For 11 crystals that contain oxygen, effective electron mass, band gap and volume per atom were calculated with PBEsol in VASP and are tabulated below.

```
crystal            structure  electron mass (mₑ)  band gap (eV)  volume per atom (Å³)
YAlO3       cubic perovskite               0.446            2.8                   9.9
NaHO                     R3m               0.428            3.4                  10.0
MgNb2O6               P2_1/c               2.656            3.2                  11.3
La4Ti3O12                R-3               1.600            3.0                  12.1
Mg3Zn4CdO8              P3m1               0.211            1.3                  12.3
MgZnCd2O4                 Cm               0.111            0.4                  14.0
BaCaWMoO8                I-4               2.323            3.7                  14.6
Ba3Nb2PbO9             P-3m1               1.269            2.1                  15.7
CsZnAs3O6                 R3               0.886            2.8                  18.2
K2BaGeO4                 I-4               0.440            2.8                  19.9
Ba2SeO                P4/mmm               0.401            1.4                  29.1
```

With 2.656 mₑ, MgNb2O6 tops the table in effective electron mass. At the bottom is MgZnCd2O4, with 0.111 mₑ. Broadly, a crystal with a larger effective electron mass also has a larger band gap. Compared with NaHO, Ba3Nb2PbO9 has a larger effective electron mass (1.269 mₑ, 0.428 mₑ) and still a smaller band gap (2.1 eV, 3.4 eV). Crystals that contain zinc (3 in all) average 0.403 mₑ in effective electron mass, against 1.195 mₑ for the remaining ones.